This table collects the effective hole mass and effective electron mass of 13 crystals that contain germanium. Each value was calculated in VASP with LAK. All calculations start from structures relaxed beforehand with r2SCAN.

| crystal | hole mass (mₑ) | electron mass (mₑ) |
|---|---|---|
| HfSi2GeO8 (Pm) | 1.63 | 0.677 |
| Si3GeO8 (C2) | 2.45 | 0.530 |
| Si5GeP8 (Cc) | 1.82 | 0.501 |
| Si5GeN8 (Cc) | 1.47 | 0.484 |
| Al4GeO8 (C2/m) | 4.85 | 0.428 |
| Y2Ge2O7 (Fd-3m) | 1.63 | 0.348 |
| BaGe2O5 (P-1) | 2.67 | 0.340 |
| SiGe3O8 (P2/m) | 1.31 | 0.325 |
| ZrGe3O8 (Immm) | 1.60 | 0.306 |
| SiGeSn2O8 (Pmmm) | 1.48 | 0.271 |
| Si4Ge5Sn (Cm) | 0.17 | 0.262 |
| HfGe5N8 (I-4) | 1.21 | 0.250 |
| CsGeI3 (P4/mbm) | 0.05 | 0.095 |

The effective electron mass ranges from 0.095 mₑ for CsGeI3 to 0.677 mₑ for HfSi2GeO8. A crystal with a larger effective electron mass usually also has a larger effective hole mass, with some exceptions.

The comparison of HfSi2GeO8 with Al4GeO8 departs from the trend: the effective electron mass is 0.677 mₑ for HfSi2GeO8 and 0.428 mₑ for Al4GeO8, but the effective hole mass is 1.63 mₑ and 4.85 mₑ, so HfSi2GeO8 has the smaller value. The trend also fails for Si5GeN8 relative to BaGe2O5. Although the effective electron mass of Si5GeN8, at 0.484 mₑ, is larger than the 0.340 mₑ of BaGe2O5, the effective hole mass of Si5GeN8 is smaller, with 1.47 mₑ compared with 2.67 mₑ. A mean effective electron mass of 0.436 mₑ is found for the 7 crystals that contain silicon, compared with 0.294 mₑ for the rest.